# Table: gap between filled and empty levels and outward shift of the neighbours for point defects in crystals that contain sulfur

The table below lists the gap between filled and empty levels and outward shift of the neighbours of 19 point defects in crystals that contain sulfur, which I calculated with r2SCAN+rVV10 in the unnamed plane-wave code.

| crystal | crystal structure | defect | gap between filled and empty levels (eV) | mean outward shift of neighbours (Å) |
|---|---|---|---|---|
| CdPbSeS | R3m | Pb vacancy, cell of 27 atoms | 0.000 | −0.30 |
| Zn2SeS | P3m1 | S vacancy (site 1 of 3), cell of 47 atoms | 1.498 | −0.20 |
| Zn4SeS3 | P3m1 | S vacancy (site 3 of 3), cell of 31 atoms | 1.437 | −0.25 |
| PbS | – | Pb vacancy, sheet, cell of 35 atoms | 0.000 | 0.10 |
| MoTeS | Cm | S vacancy (site 2 of 3), cell of 26 atoms | 0.470 | 0.00 |
| ZrPtTeS3 | P3m1 | S-on-Te antisite, cell of 24 atoms | 0.402 | −0.05 |
| CdSn5S6 | Pm | Cd-on-Sn antisite (site 3 of 5), cell of 24 atoms | 0.852 | 0.05 |
| CrPS4 | C2/m | P-on-Cr antisite, cell of 36 atoms | 1.015 | 0.05 |
| Ge4TeSe2S | Pm | Se vacancy (site 2 of 2), cell of 31 atoms | 0.438 | −0.47 |
| Cd2SeS | P-4m2 | S-on-Se antisite, cell of 32 atoms | 1.226 | −0.09 |
| GeSb2S4 | R3m | Ge-on-Sb antisite (site 1 of 2), cell of 28 atoms | 0.000 | −0.02 |
| Ge2Sn2Se3S | Pm | Ge vacancy (site 2 of 4), cell of 31 atoms | 0.096 | 0.13 |
| ZnHgSeS | P3m1 | Zn vacancy (next to 3 S and 1 Se), cell of 31 atoms | 0.000 | −0.01 |
| Y2CS | R-3m | Y vacancy, cell of 27 atoms | 0.000 | 0.13 |
| ZrSnS4 | P2/m | Zr vacancy, cell of 23 atoms | 0.000 | −0.22 |
| WMoSe2S2 | P3m1 | W vacancy (next to 6 S), cell of 35 atoms | 0.072 | 0.04 |
| Mo4Te5S3 | Cm | Te vacancy (site 2 of 5), cell of 23 atoms | 0.041 | −0.07 |
| SiSnS4 | P-4m2 | Si-on-S antisite (next to 2 Si), cell of 24 atoms | 0.554 | 0.00 |
| PtSnS4 | P2/m | Sn vacancy, cell of 23 atoms | 0.080 | −0.04 |

Knowing the gap between filled and empty levels of a crystal in this table tells us little about its outward shift of the neighbours.